Below are distance to the site's neighbours and change in volume per atom of 10 point defects in crystals that contain zinc. They come from PET-OMAD-S calculations run in UPET.

```
crystal     crystal structure                                                               defect  mean distance to neighbours (Å)  change in volume (%)
Li2ZnSi3                 P3m1                                           Al-doped, cell of 24 atoms                            2.637                   1.2
SrCaZn4P4                C2/m                                           Al-doped, cell of 30 atoms                            2.392                   0.2
Cu2ZnSnS4               I-42m                                                             12.5% Hf                            2.408                  −0.2
Zn3P2                    Ia-3                                           Sn-doped, cell of 40 atoms                            2.651                   1.9
Zn2Al5                   C2/m  In-doped, +1.5% biaxial strain in the (001) plane, cell of 35 atoms                            2.940                   1.1
Zn2Cd2SeS3                 Cm                                           Al-doped, cell of 32 atoms                            2.299                  −1.2
ZnCdSe2                   R3m                                           Mg-doped, cell of 28 atoms                            2.592                   1.1
Lu2Zn17                  R-3m                                           Cd-doped, cell of 38 atoms                            2.663                   1.6
Mg2ZnCdO4                P4mm                                           Ga-doped, cell of 32 atoms                            2.117                   0.2
HgZnTe2                 I-42d                                           Bi-doped, cell of 32 atoms                            2.721                   0.3
```

Sorting by the distance to the site's neighbours roughly sorts the crystals by the change in volume per atom as well, in the same direction. One exception involves In-doped Zn2Al5 and Sn-doped Zn3P2. Of the two, In-doped Zn2Al5 has the larger distance to the site's neighbours, 2.940 Å to 2.651 Å. Its change in volume per atom, at 1.1 %, is smaller than the 1.9 % of Sn-doped Zn3P2.

Bi-doped HgZnTe2 and Al-doped Li2ZnSi3 are another exception. Bi-doped HgZnTe2 has the larger distance to the site's neighbours, at 2.721 Å against 2.637 Å. Yet its change in volume per atom is smaller, at 0.3 % against 1.2 %. The 3 crystals that contain cadmium have a mean change in volume per atom of 0.0 %. The others average 0.9 %. The change in volume per atom ranges from −1.2 % for Al-doped Zn2Cd2SeS3 to 1.9 % for Sn-doped Zn3P2.